# Calculated maximum zone-centre phonon frequency without LO shift and density of states at the Fermi level for crystals of two elements

This section looks at 10 crystals of two elements. For each of them, the maximum zone-centre phonon frequency without LO shift and density of states at the Fermi level were calculated with LDA, using SIESTA 5.4.2.

| crystal | structure | max. phonon at Γ, no LO shift (cm⁻¹) | DOS at the Fermi level (states/eV per atom) |
|---|---|---|---|
| RbAu5 | P6/mmm | 186.2 | 0.226 |
| VS2 | CdI2 type | 450.5 | 0.652 |
| TiS2 | CdI2 type | 389.9 | 0.207 |
| TiN | rock salt | 552.9 | 0.400 |
| Ta2C | CdI2 type | 681.5 | 0.226 |
| TiMo | Cmmm | 242.2 | 1.053 |
| BaAu5 | P6/mmm | 187.9 | 0.411 |
| PtTe2 | CdI2 type | 172.5 | 0.449 |
| HfIr2 | cubic Laves | 278.5 | 0.850 |
| KAu5 | P6/mmm | 198.9 | 0.234 |

Knowing the density of states at the Fermi level of a crystal here does not say much about its maximum zone-centre phonon frequency without LO shift.